A table of net spin moment per atom and mean nearest-neighbour distance for films that contain manganese

For this exercise we take 6 films that contain manganese and tabulate their net spin moment per atom and mean nearest-neighbour distance, values that were calculated with PBE using the unnamed code.

| crystal | crystal structure | film | net moment per atom (μB) | mean nearest-neighbour distance (Å) |
|---|---|---|---|---|
| Mn3CdTe4(10-10) | P-3m1 | 11.0 Å | 1.6 | 2.83 |
| MnPtTe2(10-10) | P-3m1 | 11.1 Å | 1.2 | 2.73 |
| CaMn5S6(100) | C2/m | 16.6 Å | 2.0 | 2.50 |
| MnCuAs(010) | Pnma | 5.5 Å | 1.1 | 2.43 |
| MnZn4Se5(11-20) | R3m | 6.1 Å | 0.5 | 2.44 |
| Ba2MnO3(001) | C2/c | 12.7 Å | 0.8 | 2.19 |

If we order the crystals by mean nearest-neighbour distance, the net spin moment per atom mostly increases along the list, so a larger mean nearest-neighbour distance tends to come with a larger net spin moment per atom. A case that runs against it is Mn3CdTe4(10-10), whose mean nearest-neighbour distance of 2.83 Å exceeds the 2.50 Å of CaMn5S6(100), while its net spin moment per atom of 1.6 μB is smaller than the value for CaMn5S6(100), 2.0 μB. The net spin moment per atom ranges from 0.5 μB for MnZn4Se5(11-20) up to 2.0 μB for CaMn5S6(100).